# Point defects in crystals that contain carbon: distance to the site's neighbours and change in volume per atom

Values of distance to the site's neighbours and change in volume per atom were computed with r2SCAN in GPAW for 7 point defects in crystals that contain carbon. They are listed below.

| crystal | crystal structure | defect | mean distance to neighbours (Å) | change in volume (%) |
|---|---|---|---|---|
| Zr2AlC | P6_3/mmc | 25% B | 2.3472 | 1.80 |
| ZrTa5C6 | P-3m1 | 20% Sc | 2.3251 | 1.74 |
| ZrHf2CN2 | I4mm | 25% Ti | 2.2583 | -2.42 |
| TaNbC2 | P-3m1 | 25% Sb | 2.2399 | 3.13 |
| MoSiC2 | P-4m2 | 25% B | 2.0878 | 3.67 |
| Si5SnC6 | Cm | Sb-doped, cell of 24 atoms | 2.0750 | 3.47 |
| K2PtC2 | P-3m1 | 8.33% B | 1.4012 | 1.47 |

No clear relation between the change in volume per atom and the distance to the site's neighbours can be seen in this table. Of all crystals in the table, Zr2AlC with 25% B has the largest distance to the site's neighbours, at 2.3472 Å. K2PtC2 with 8.33% B has the smallest, at 1.4012 Å. For the 3 crystals that contain zirconium, the mean distance to the site's neighbours is 2.3102 Å. The rest have a mean of 1.9510 Å.